The table lists gap between filled and empty levels and maximum atomic spin moment for 6 point defects in crystals that contain oxygen, all computed with PBE in GPAW.

| crystal | crystal structure | defect | gap between filled and empty levels (eV) | max. spin moment of an atom (μB) |
|---|---|---|---|---|
| TiSi2O6 | C2 | 4.17% P | 1.08 | 0.30 |
| CaRh2O4 | spinel | 6.25% F | 0.12 | 0.31 |
| HfTiO4 | Pmma | Hf vacancy, cell of 23 atoms | 0.09 | 0.29 |
| ZrCd2O4 | spinel | Zr vacancy, cell of 27 atoms | 0.00 | 0.47 |
| MnCO3 | R-3c | Fe-doped, cell of 40 atoms | 0.00 | 4.39 |
| ZrHfO4 | P-4m2 | F-doped, cell of 24 atoms | 0.00 | 0.22 |

At 4.39 μB, the maximum atomic spin moment of Fe-doped MnCO3 is the largest here. The maximum atomic spin moment of F-doped ZrHfO4, 0.22 μB, is the smallest. The gap between filled and empty levels says little about the maximum atomic spin moment here.